## Table of change in volume per atom and distance to the site's neighbours for point defects in crystals that contain antimony

For 6 point defects in crystals that contain antimony, the change in volume per atom and distance to the site's neighbours were calculated with rev-vdW-DF2 using VASP. The results are collected in the following table.

| crystal | crystal structure | defect | change in volume (%) | mean distance to neighbours (Å) |
|---|---|---|---|---|
| GeSb2Te4 | R3m | 25% I | 4.34 | 3.3349 |
| GeBiSbTe4 | R3m | Ga-doped, cell of 28 atoms | -0.53 | 2.8543 |
| Sb2Te2S | R3m | 25% Bi, +1.2% biaxial strain in the (0001) plane | -0.19 | 3.2057 |
| BiSb3Te5Se | R3m | Ge-doped, cell of 30 atoms | -1.44 | 3.0159 |
| GeSb2Se4 | R3m | 12.5% Ti | -1.30 | 2.6405 |
| Ge2SbAsTe5 | P3m1 | Si-doped, cell of 36 atoms | -0.37 | 2.9283 |

The distance to the site's neighbours ranges from 2.6405 Å for GeSb2Se4 with 12.5% Ti to 3.3349 Å for GeSb2Te4 with 25% I. Crystals with a larger distance to the site's neighbours tend to have a larger change in volume per atom as well, although the relation is not strict. A counterexample is provided by Ge-doped BiSb3Te5Se and Ga-doped GeBiSbTe4. The former has the larger distance to the site's neighbours, 3.0159 Å as opposed to 2.8543 Å, but the smaller change in volume per atom, -1.44 % as opposed to -0.53 %.